The table below covers 8 crystals of space group P4/nmm. Its columns give the bulk modulus, volume per atom and band gap. None of these values was measured. They come from LDA calculations in SIESTA.

```json
[
  {"crystal": "KLiSe", "bulk modulus (GPa)": 31.57, "volume per atom (Å³)": 22.545, "band gap (eV)": 2.7},
  {"crystal": "NaLiSe", "bulk modulus (GPa)": 32.13, "volume per atom (Å³)": 20.729, "band gap (eV)": 2.6},
  {"crystal": "CsLiSe", "bulk modulus (GPa)": 25.07, "volume per atom (Å³)": 26.593, "band gap (eV)": 2.4},
  {"crystal": "RbLiSe", "bulk modulus (GPa)": 27.24, "volume per atom (Å³)": 24.534, "band gap (eV)": 2.4},
  {"crystal": "LiInO2", "bulk modulus (GPa)": 118.16, "volume per atom (Å³)": 11.204, "band gap (eV)": 1.2},
  {"crystal": "NiSiGe", "bulk modulus (GPa)": 144.68, "volume per atom (Å³)": 13.901, "band gap (eV)": 0.0},
  {"crystal": "TaPd", "bulk modulus (GPa)": 248.71, "volume per atom (Å³)": 15.684, "band gap (eV)": 0.0},
  {"crystal": "ZrAg", "bulk modulus (GPa)": 136.58, "volume per atom (Å³)": 18.881, "band gap (eV)": 0.0}
]
```

In the series NaLiSe 2.6 eV, KLiSe 2.7 eV, RbLiSe 2.4 eV, CsLiSe 2.4 eV, one element moves down its group. The band gap goes up at some steps and down at others. The bulk modulus and the band gap mostly move in opposite directions here. Where the bulk modulus is higher, the band gap is usually smaller.

KLiSe and CsLiSe break the pattern. KLiSe has the higher bulk modulus, at 31.57 GPa against 25.07 GPa. Its band gap, 2.7 eV, is larger than the 2.4 eV of CsLiSe. The mean band gap is 2.3 eV for the 5 crystals that contain lithium. It is 0.0 eV for all the others.

Band gaps from LDA are usually smaller than measured ones.